I ran SCAN calculations in VASP on 8 crystals of three elements to get their effective hole mass, effective electron mass and minimum direct gap. The table gives the results. The geometries come from an earlier relaxation with PBE. The mean atomic mass is not a result of the calculations. It follows directly from the formula.

<table>
<tr><th>crystal</th><th>structure</th><th>hole mass (mₑ)</th><th>electron mass (mₑ)</th><th>mean atomic mass (u)</th><th>minimum direct gap (eV)</th></tr>
<tr><td>Li6CdO4</td><td>P4_2/nmc</td><td>1.9</td><td>0.57</td><td>20</td><td>3.3</td></tr>
<tr><td>Al5P4N</td><td>Imm2</td><td>0.4</td><td>0.45</td><td>27</td><td>0.9</td></tr>
<tr><td>SiGeO4</td><td>I4_1md</td><td>1.3</td><td>0.33</td><td>27</td><td>3.3</td></tr>
<tr><td>ZnGeN2</td><td>R-3m</td><td>0.6</td><td>0.36</td><td>42</td><td>1.3</td></tr>
<tr><td>HfTiS4</td><td>Pc</td><td>0.5</td><td>0.92</td><td>59</td><td>0.8</td></tr>
<tr><td>Hf3SnO8</td><td>Pmm2</td><td>1.4</td><td>0.46</td><td>65</td><td>3.1</td></tr>
<tr><td>Zr2Pb3O7</td><td>I4/mmm</td><td>0.6</td><td>0.43</td><td>76</td><td>2.4</td></tr>
<tr><td>ZnPbS2</td><td>P3m1</td><td>0.6</td><td>0.46</td><td>84</td><td>1.8</td></tr>
</table>

For the 4 entries that contain oxygen, the mean minimum direct gap comes to 3.0 eV, compared with 1.2 eV for all others. On the whole, the effective hole mass is larger where the minimum direct gap is larger. Al5P4N does not fit this: its minimum direct gap is larger than that of HfTiS4 (0.9 eV against 0.8 eV), yet its effective hole mass is smaller (0.4 mₑ against 0.5 mₑ).